**Table of ionisation energy, band gap, surface energy and electron affinity for films with (110) faces that contain chlorine**

The values of ionisation energy, band gap, surface energy and electron affinity in this table are calculated, not measured. They come from PBE runs in Quantum ESPRESSO for 6 films with (110) faces that contain chlorine.

| crystal | crystal structure | film | ionisation energy (eV) | band gap (eV) | surface energy (J/m²) | electron affinity (eV) |
|---|---|---|---|---|---|---|
| CsRbClF(110) | P4mm | 6.3 Å | 5.8 | 4.635 | 0.08 | 1.175 |
| K2NaCl3(110) | I4/mmm | 12.4 Å | 6.2 | 4.820 | 0.09 | 1.427 |
| NaCl(110) | rock salt | 14.1 Å | 6.3 | 4.299 | 0.32 | 1.963 |
| Pb2ClOF(110) | Cmme | 8.0 Å | 5.5 | 2.525 | 0.35 | 2.982 |
| CuCl(110) | zinc blende | 9.6 Å | 5.2 | 1.094 | -0.02 | 4.135 |
| Cs2PbCl6(110) | Fm-3m | 7.6 Å | 7.3 | 1.632 | 0.07 | 5.654 |

The band gap is largest for K2NaCl3(110), with 4.820 eV. It is smallest for CuCl(110), with 1.094 eV. Sorting by electron affinity roughly sorts by band gap in the opposite direction. The match is not exact. K2NaCl3(110) has a larger electron affinity than CsRbClF(110), at 1.427 eV against 1.175 eV. Yet its band gap is larger, at 4.820 eV against 4.635 eV.